Using GPAW with HSE06@PBE, we computed the band gap, electron affinity and ionisation energy of 11 films that contain selenium. The table gives the values. Before these calculations, all structures had already been relaxed with PBE.

```
crystal,crystal structure,film,band gap (eV),electron affinity (eV),ionisation energy (eV)
Mg2SeS(11-20),R3m,4.1 Å,4.2,3.0,7.2
Zn6Cd2SeS7(11-20),–,"8 Å, Se at the surface",3.2,3.6,6.9
GeSe2(110),I-42d,10.7 Å,2.3,4.4,6.8
MgZn2SeS2(11-20),P3m1,5.9 Å,3.5,3.3,6.8
AlGaSe3(010),Cc,13.7 Å,2.3,4.3,6.6
CdSe(110),zinc blende,4.4 Å,2.7,3.7,6.3
Y2Se2S(11-20),P-6m2,4.4 Å,2.0,3.5,5.5
Pb5SeS4(100),C2/m,12.3 Å,1.5,3.7,5.2
BaSeS(010),Cc,9.8 Å,2.2,2.8,5.0
NaLaSeO(11-20),R3m,10.0 Å,2.6,2.2,4.8
SnPb2SeS2(11-20),P3m1,6.4 Å,0.9,3.8,4.6
```

In most cases, the crystals with the larger band gap also showed the higher ionisation energy. The trend did not hold for NaLaSeO(11-20) and Y2Se2S(11-20): NaLaSeO(11-20) had the larger band gap (2.6 eV, against 2.0 eV for Y2Se2S(11-20)), but its ionisation energy, 4.8 eV, was lower than that of Y2Se2S(11-20), 5.5 eV.